# Calculated defect formation energy and maximum gap near the Fermi level for zirconium vacancies

This table holds calculated values of the defect formation energy and maximum gap near the Fermi level for 11 zirconium vacancies. The calculations were done in VASP at the PBEsol level.

| crystal | crystal structure | defect | defect formation energy (eV) | max. gap near the Fermi level (eV) |
|---|---|---|---|---|
| Zr3TiO8 | I-42m | Zr vacancy (8-fold site), cell of 23 atoms | 16.7 | 2.808 |
| ZrHf3O8 | P-4m2 | Zr vacancy, cell of 47 atoms | 16.5 | 3.653 |
| ZrHf2TiO8 | P-42m | Zr vacancy, cell of 47 atoms | 16.5 | 3.046 |
| Zr3SiO8 | P-43m | Zr vacancy, cell of 47 atoms | 16.4 | 3.620 |
| ZrZnO3 | R3c | Zr vacancy, cell of 39 atoms | 15.8 | 3.378 |
| Zr3Si3N8 | R3 | Zr vacancy, cell of 27 atoms | 11.1 | 1.982 |
| ZrSeO | P4/nmm | Zr vacancy, cell of 23 atoms | 8.1 | 0.951 |
| ZrO2 | Pnma | Zr vacancy, cell of 23 atoms | 7.7 | 3.359 |
| ZrTiS4 | P2_1/m | Zr vacancy, cell of 23 atoms | 6.1 | 0.630 |
| ZrSe2 | P2_1/c | Zr vacancy, cell of 23 atoms | 5.8 | 0.508 |
| ZrPI | – | Zr vacancy, sheet, cell of 35 atoms | 4.4 | 0.806 |

For the maximum gap near the Fermi level, the two extremes are the Zr vacancy in ZrHf3O8, at 3.653 eV, and the Zr vacancy in ZrSe2, at 0.508 eV. There is a general tendency for the maximum gap near the Fermi level to be larger in crystals whose defect formation energy is higher. Compare the Zr vacancy in Zr3TiO8 with the Zr vacancy in Zr3SiO8. Although the defect formation energy of the Zr vacancy in Zr3TiO8 (16.7 eV) is higher than that of the Zr vacancy in Zr3SiO8 (16.4 eV), the maximum gap near the Fermi level of the Zr vacancy in Zr3TiO8 (2.808 eV) is smaller than that of the Zr vacancy in Zr3SiO8 (3.620 eV). The defects are neutral, and their energies refer to atoms exchanged with the pure elements.